This section collects effective hole masses for 7 crystals that contain aluminium. The values are results of LDA calculations carried out with GPAW 26.7.0. Before these calculations, all structures were relaxed with r2SCAN+D3(BJ). Note on the table: the mean atomic mass follows from the formula and is not an output of the calculations.

\begin{tabular}{lrr}
\hline
crystal & hole mass (mₑ) & mean atomic mass (u) \\
\hline
Al4Se3S (P3m1) & 0.478 & 47 \\
Al6Se5S (Cm) & 0.453 & 49 \\
Al8Te2Se3S3 (Cm) & 0.660 & 50 \\
AlSe (C2/m) & 0.436 & 53 \\
AlIn7S8 (Cm) & 0.276 & 68 \\
Al2GaTe3 (C2/m) & 0.414 & 84 \\
AlIn7Te8 (Cm) & 0.106 & 116 \\
\hline
\end{tabular}

Of all entries, AlIn7Te8 shows the smallest effective hole mass, 0.106 mₑ, and Al8Te2Se3S3 the largest, 0.660 mₑ. The mean atomic mass and the effective hole mass tend to move in opposite directions: a higher mean atomic mass usually comes with a smaller effective hole mass. Not every pair follows the rule. For Al8Te2Se3S3 the mean atomic mass is 50 u and for Al4Se3S it is 47 u, yet the effective hole mass of Al8Te2Se3S3 (0.660 mₑ) is larger than that of Al4Se3S (0.478 mₑ).